# Surface energy and mean nearest-neighbour distance of films that contain antimony

Take 9 films that contain antimony. Their surface energy and mean nearest-neighbour distance were worked out with PET-OMAD-S in UPET 0.3.1, and that is what the table shows.

| crystal | crystal structure | film | surface energy (J/m²) | mean nearest-neighbour distance (Å) |
|---|---|---|---|---|
| Li2RuSb2(010) | Cmcm | 7.0 Å | 0.19 | 2.722 |
| AgSbTe2(11-20) | R-3m | 4.3 Å | 0.28 | 2.713 |
| GaIn2Sb3(11-20) | P3m1 | 9.0 Å | 0.42 | 2.730 |
| AlIn2SbAs2(11-20) | P3m1 | 8.6 Å | 0.46 | 2.582 |
| AlGa3SbAs3(11-20) | P3m1 | 4.1 Å | 0.52 | 2.432 |
| AlInSbAs(11-20) | P3m1 | 6.5 Å | 0.53 | 2.537 |
| AlGa2Sb2P(11-20) | P3m1 | 8.4 Å | 0.53 | 2.494 |
| Ga3SbP2(11-20) | P3m1 | 6.0 Å | 0.66 | 2.389 |
| Al3SbAs2(010) | Imm2 | 18.8 Å | 0.79 | 2.486 |

If you run down the column, GaIn2Sb3(11-20) has the largest mean nearest-neighbour distance at 2.730 Å, and Ga3SbP2(11-20) has the smallest at 2.389 Å. On the whole, the larger the mean nearest-neighbour distance, the lower the surface energy, as a rule rather than without fail. The tendency does not hold for every pair. AlInSbAs(11-20) has the larger mean nearest-neighbour distance (2.537 Å against 2.432 Å for AlGa3SbAs3(11-20)), yet its surface energy of 0.53 J/m² is higher than that of AlGa3SbAs3(11-20), at 0.52 J/m². The mean nearest-neighbour distance of AlGa2Sb2P(11-20) is 2.494 Å and that of Al3SbAs2(010) is 2.486 Å, about the same. Their surface energies, though, come out quite different: 0.53 J/m² and 0.79 J/m².